# Point defects in crystals that contain tantalum and their distance to the site's neighbours and change in volume per atom

For 12 point defects in crystals that contain tantalum we ran PET-OMat-S calculations in UPET 0.3.1. The table shows the resulting distance to the site's neighbours and change in volume per atom.

| crystal | crystal structure | defect | mean distance to neighbours (Å) | change in volume (%) |
|---|---|---|---|---|
| YTaO4 | C2/c | 25% Mo | 1.9056 | -0.19 |
| Ta2NbN3 | P3 | Mo-doped, cell of 36 atoms | 2.0414 | -0.42 |
| NaLiTa2O6 | R3 | Zr-doped, cell of 40 atoms | 2.0917 | 1.37 |
| Ti3Ta3Al2C4 | P-3m1 | Zr-doped, cell of 48 atoms | 2.2927 | 0.69 |
| TaCo2 | cubic Laves | Fe-doped, cell of 24 atoms | 2.3651 | 0.31 |
| Hf2Ta3C5 | R-3m | 20% O | 2.3726 | 0.31 |
| Ta3CN2 | Imm2 | 16.7% Si | 2.3904 | 2.82 |
| Ta2NbRu9 | Cmmm | 5.56% Pt | 2.7792 | 0.32 |
| KTaO3 | cubic perovskite | 25% Pb | 2.8366 | 1.33 |
| Ta3Nb3CN5 | P4mm | 10% Se | 2.8829 | 13.36 |
| TaNbAl6 | C2/m | Sn-doped, cell of 24 atoms | 2.9084 | 1.81 |
| Ta3Al5 | Pmmm | 10% Sn | 2.9250 | 2.46 |

The distance to the site's neighbours ranges from 1.9056 Å for YTaO4 with 25% Mo up to 2.9250 Å for Ta3Al5 with 10% Sn. Crystals with a larger distance to the site's neighbours tend to have a larger change in volume per atom as well, though not in every case. The tendency does not hold for Hf2Ta3C5 with 20% O and Zr-doped NaLiTa2O6. The distance to the site's neighbours of Hf2Ta3C5 with 20% O is 2.3726 Å and that of Zr-doped NaLiTa2O6 is 2.0917 Å, but the change in volume per atom of Hf2Ta3C5 with 20% O (0.31 %) is smaller than that of Zr-doped NaLiTa2O6 (1.37 %). KTaO3 with 25% Pb is also an exception when compared with Ta3CN2 with 16.7% Si. Its distance to the site's neighbours is larger, 2.8366 Å compared with 2.3904 Å, while its change in volume per atom is smaller, 1.33 % compared with 2.82 %. Ta3Nb3CN5 with 10% Se and Sn-doped TaNbAl6 have nearly the same distance to the site's neighbours (2.8829 Å and 2.9084 Å), but their change in volume per atom differs clearly: 13.36 % against 1.81 %.